Calculations with PBEsol, carried out in VASP, provided the Poisson's ratio and band gap of the 16 crystals that contain cadmium given in the table.

```
crystal            Poisson's ratio  band gap (eV)
ZnCd2N2 (I4/mmm)              0.38           0.00
ZrCdO3 (R32)                  0.38           2.43
MgCdSeS (Cm)                  0.37           1.50
CdHgTeSe (Pmm2)               0.36           0.00
Mg3CdTe4 (Cm)                 0.36           1.76
Cd2HgTe2Se (P3m1)             0.36           0.00
Mg2BeCdS4 (Cm)                0.35           2.46
CdHgS2 (P4/mmm)               0.35           0.00
Cd4HgTe5 (Imm2)               0.34           0.32
CdCu5 (P6/mmm)                0.33           0.00
Sr3CdF8 (Pm-3m)               0.33           4.83
Cd3SnSe4 (P4/mmm)             0.31           0.00
SrCd2Si2 (I4/mmm)             0.30           0.00
Tl2CdTe4 (I-4)                0.28           0.00
Be3CdTe3Se (Pmm2)             0.27           2.00
KCdAs (P4/nmm)                0.26           0.17
```

The band gap does not follow the Poisson's ratio in any clear way for these crystals.